## The maximum zone-centre phonon frequency without LO shift and minimum optical phonon frequency of crystals that contain selenium

Each of the 12 crystals that contain selenium in the table has its maximum zone-centre phonon frequency without LO shift and minimum optical phonon frequency from a calculation with PBEsol, run in the unnamed code.

```
crystal              max. phonon at Γ, no LO shift (cm⁻¹)  min. optical phonon at Γ (cm⁻¹)
LaInAg2Se2O2 (P4mm)                                436.48                              -49
GeSe2 (C222_1)                                     286.36                              -37
Hg3Se2S (P3m1)                                     264.74                               16
TaPbSe2 (P-6m2)                                    280.06                               20
Sn3Te2Se (P-3m1)                                   142.35                               30
CaPb3Se2S2 (P4/mmm)                                175.14                               32
Pt2SeS (P-6m2)                                     173.86                               40
Ga5CuSe8 (F-43m)                                   245.83                               41
Zn3CdSe4 (P-4m2)                                   228.97                               44
AlGaCu2Se4 (I-4)                                   342.20                               62
Ti5Te2Se2 (C2/m)                                   307.38                               95
Pd3Se2 (R32)                                       223.22                              121
```

The minimum optical phonon frequency ranges from -49 cm⁻¹ for LaInAg2Se2O2 to 121 cm⁻¹ for Pd3Se2. In this table, the minimum optical phonon frequency and the maximum zone-centre phonon frequency without LO shift show no clear relation. The table lists imaginary phonon frequencies as negative numbers. Any such value shows that the structure is unstable in this form.